Computed bulk modulus, shear modulus and formation energy of crystals that contain copper

The table below lists bulk modulus, shear modulus and formation energy for 6 crystals that contain copper. These are calculated values, obtained with MACE-MPA-0 using MACE.

```
crystal     structure  bulk modulus (GPa)  shear modulus (GPa)  formation energy (eV/atom)
CoNiCu2          P2/m                 164                64.76                        0.05
NiCu3Ir2        P-3m1                 203                82.06                        0.07
CaZnCu4O6        Pmm2                  75                29.75                       -1.20
Al2CoCu          Cmme                 153                81.86                       -0.39
RbCuAgBr4    P4_2/mmc                  16                 7.94                       -0.82
Ga2Cu2TeS3         C2                  61                25.81                       -0.47
```

- Crystals with a higher bulk modulus tend to have a higher formation energy as well, though this is a tendency rather than a strict rule.
- An example that does not fit is CaZnCu4O6 against RbCuAgBr4: 75 GPa against 16 GPa in bulk modulus, but -1.20 eV/atom against -0.82 eV/atom in formation energy, so the formation energy of CaZnCu4O6 is lower.
- At the top end of the formation energy column sits NiCu3Ir2 with 0.07 eV/atom. At the bottom end sits CaZnCu4O6 with -1.20 eV/atom.